### The band gap and effective electron mass of crystals of space group P3m1

The following table contains the band gap and effective electron mass of 13 crystals of space group P3m1. None of the values are measured. They were obtained from calculations with PBE in VASP.

| crystal | band gap (eV) | electron mass (mₑ) |
|---|---|---|
| Mg2Cd4Se5S | 0.952 | 0.12 |
| Al3Ga2BP6 | 0.609 | 0.20 |
| Mg3CdSe2S2 | 2.051 | 0.20 |
| NaLiSe2 | 0.330 | 0.21 |
| K2Pb2SbP | 0.302 | 0.27 |
| GaInB2N4 | 0.891 | 0.31 |
| YAl5N6 | 2.550 | 0.37 |
| SiSnP2 | 0.713 | 0.38 |
| Ba2SO | 2.308 | 0.40 |
| KLiS2 | 1.204 | 0.51 |
| AlB3N4 | 3.628 | 0.72 |
| Zn5PbSe3S3 | 0.782 | 0.87 |
| ZrSi3C4 | 0.728 | 1.35 |

In this set, ZrSi3C4 stands at the top in effective electron mass, with 1.35 mₑ, and Mg2Cd4Se5S at the bottom, with 0.12 mₑ. Knowing the band gap of a crystal in this table does not allow a reliable guess at its effective electron mass.